For 15 crystals of space group R-3m, the volume per atom and density were calculated with PET-OMAD-S using UPET 0.3.1, and the results are given in the following table. Unlike the other columns, the mean atomic mass was taken from the formula rather than calculated.

| crystal | volume per atom (Å³) | mean atomic mass (u) | density (g/cm³) |
|---|---|---|---|
| TiB12C2 | 7.64 | 13.44 | 2.920 |
| Al3In2N5 | 9.96 | 38.06 | 6.346 |
| NaMoO2 | 10.21 | 37.73 | 6.134 |
| Hf4NbN5 | 11.20 | 87.69 | 12.999 |
| Zr4CN3 | 12.02 | 52.37 | 7.232 |
| AgHF2 | 13.81 | 36.72 | 4.416 |
| Al3Ni | 14.15 | 34.91 | 4.096 |
| Zr2AlRh4Sb | 16.17 | 92.85 | 9.535 |
| HfTiSi2 | 17.16 | 70.63 | 6.834 |
| YScAl2As4 | 19.94 | 60.94 | 5.075 |
| NaLuS2 | 21.23 | 65.52 | 5.125 |
| NaBiS2 | 23.49 | 74.02 | 5.233 |
| Sn4TeS3 | 25.31 | 87.33 | 5.729 |
| Sr2InTlCd4 | 25.72 | 118.01 | 7.619 |
| AgSbTe2 | 26.98 | 121.21 | 7.461 |

Of the crystals in the table, AgSbTe2 had the largest volume per atom, at 26.98 Å³, and TiB12C2 the smallest, at 7.64 Å³. The table showed a tendency for the volume per atom to be larger in crystals where the mean atomic mass was higher. Compared with YScAl2As4, Hf4NbN5 had a higher mean atomic mass, 87.69 u against 60.94 u, and yet a smaller volume per atom, 11.20 Å³ against 19.94 Å³, contrary to the tendency. A further exception was Al3In2N5: its mean atomic mass of 38.06 u was higher than that of Al3Ni (34.91 u), yet its volume per atom (9.96 Å³) was smaller than the 14.15 Å³ found for Al3Ni.